We calculated band gap and refractive index at 193 nm for 6 crystals of space group F-43m with PBEsol, using VASP 6.6.1. The table gives the results.

| crystal | band gap (eV) | refractive index at 193 nm |
|---|---|---|
| SiGe6O8 | 2.3 | 1.79 |
| SiPb6O8 | 2.1 | 1.54 |
| SiSn6O8 | 1.3 | 1.53 |
| VMnGaNi | 0.0 | 1.40 |
| Fe2CoGe | 0.0 | 1.95 |
| Fe2CoSi | 0.0 | 1.92 |

There is no evident relation between the refractive index at 193 nm and the band gap among the crystals listed. The refractive index at 193 nm is highest for Fe2CoGe, at 1.95, and lowest for VMnGaNi, at 1.40.